Crystals of space group I-4m2 that contain oxygen: calculated transverse speed of sound and elastic constant C13

The table lists the transverse speed of sound and elastic constant C13 of 18 crystals of space group I-4m2 that contain oxygen, as calculated with MACE-MPA-0 in MACE.

```
crystal      transverse speed of sound (km/s)  C13 (GPa)
La2ZnMo3O10                              2.54       72.4
HfNbO4                                   2.47       94.8
ScTaO4                                   3.06      116.4
ZrGeO4                                   3.30      129.5
ZrNbGe2O8                                3.76      130.3
YTaGe2O8                                 3.52      131.6
HfGe2SnO8                                3.35      133.8
Zr2TiSiO8                                4.01      137.6
Hf2SiSnO8                                2.72      138.1
HfNbGe2O8                                3.49      138.8
LuNbSiGeO8                               3.70      139.3
ZrHfTiSiO8                               3.53      140.1
TaSi2SbO8                                3.38      142.4
HfNbSi2O8                                3.94      143.3
HfSi2SnO8                                3.87      143.4
TaInSi2O8                                3.64      151.3
ZrSiO4                                   3.88      153.2
TaNbB2O8                                 4.60      178.0
```

Crystals with a higher elastic constant C13 tend to have a higher transverse speed of sound as well. An exception is found in TaSi2SbO8 and ZrNbGe2O8: although the elastic constant C13 of TaSi2SbO8 is higher (142.4 GPa against 130.3 GPa), its transverse speed of sound is lower than that of ZrNbGe2O8 (3.38 km/s against 3.76 km/s). The transverse speed of sound ranges from 2.47 km/s for HfNbO4 to 4.60 km/s for TaNbB2O8. Although the elastic constant C13 of Zr2TiSiO8 (137.6 GPa) is close to that of Hf2SiSnO8 (138.1 GPa), their transverse speed of sound differs clearly: 4.01 km/s against 2.72 km/s.